Calculations with PBEsol in SIESTA gave the longitudinal speed of sound, Fermi velocity and mean nearest-neighbour distance shown here. The table contains 16 crystals of space group P4/mmm.

| crystal | longitudinal speed of sound (km/s) | mean Fermi velocity (×10⁵ m/s) | mean nearest-neighbour distance (Å) |
|---|---|---|---|
| CaCuSe2 | 3.978 | 5.75 | 2.59 |
| SrCuO2 | 6.195 | 6.59 | 2.12 |
| AgInTe2 | 3.638 | 8.12 | 2.96 |
| HfTiN2 | 7.301 | 7.78 | 2.19 |
| VMoC2 | 9.185 | 5.62 | 2.12 |
| Al2CuRu | 6.480 | 6.54 | 2.57 |
| InNi2Cu | 5.185 | 4.19 | 2.60 |
| ZrTaC2 | 7.445 | 7.47 | 2.26 |
| CuGePF | 5.491 | 11.34 | 2.24 |
| CaLiMg2 | 5.718 | 5.53 | 3.11 |
| CuAg | 4.487 | 10.26 | 2.69 |
| Cd2TeS | 4.074 | 5.08 | 2.87 |
| TaSF2 | 5.807 | 5.32 | 2.10 |
| TiVC2 | 10.286 | 4.45 | 2.10 |
| CsBi | 2.659 | 8.58 | 3.54 |
| SrFeO2 | 6.308 | 3.48 | 2.10 |

The longitudinal speed of sound ranges from 2.659 km/s for CsBi to 10.286 km/s for TiVC2. The mean nearest-neighbour distance and the longitudinal speed of sound tend to move in opposite directions. Where the mean nearest-neighbour distance is larger, the longitudinal speed of sound is mostly lower. Against the trend, the longitudinal speed of sound of ZrTaC2 is higher than that of TaSF2, at 7.445 km/s against 5.807 km/s. This holds although the mean nearest-neighbour distance of ZrTaC2 is larger, at 2.26 Å against 2.10 Å. Among the crystals, 3 contain carbon. Their mean longitudinal speed of sound is 8.972 km/s, against 5.179 km/s for the rest.